Table of minimum direct gaps for crystals of three elements

For 11 crystals of three elements, the minimum direct gaps were calculated with GLLB-SC in GPAW and are given in the table. Structure relaxation had been done separately with PBEsol. The mean atomic mass is not a result of the calculations but follows from the formula.

| crystal | structure | minimum direct gap (eV) | mean atomic mass (u) |
|---|---|---|---|
| Mg3SbH3 | Pm-3m | 3.94 | 28.2 |
| Ga3NO3 | P6_3/m | 1.46 | 38.7 |
| CdAs2O6 | P-31m | 4.39 | 39.8 |
| K4ZnP2 | R-3m | 3.33 | 40.5 |
| Mg5Cd3S8 | P-4 | 4.54 | 44.7 |
| SrZrO3 | Imma | 6.83 | 45.4 |
| PbZrO3 | P4mm | 4.62 | 69.3 |
| Sr2IN | R-3m | 4.15 | 79.0 |
| Rb4ZrSe4 | P-43m | 4.92 | 83.2 |
| MgZnTe2 | P6_3mc | 2.25 | 86.2 |
| In2CdSe4 | P-42m | 1.94 | 94.0 |

The table shows no clear relation between the mean atomic mass and the minimum direct gap. The 3 crystals that contain zirconium have a mean minimum direct gap of 5.46 eV. The others have a mean minimum direct gap of 3.25 eV.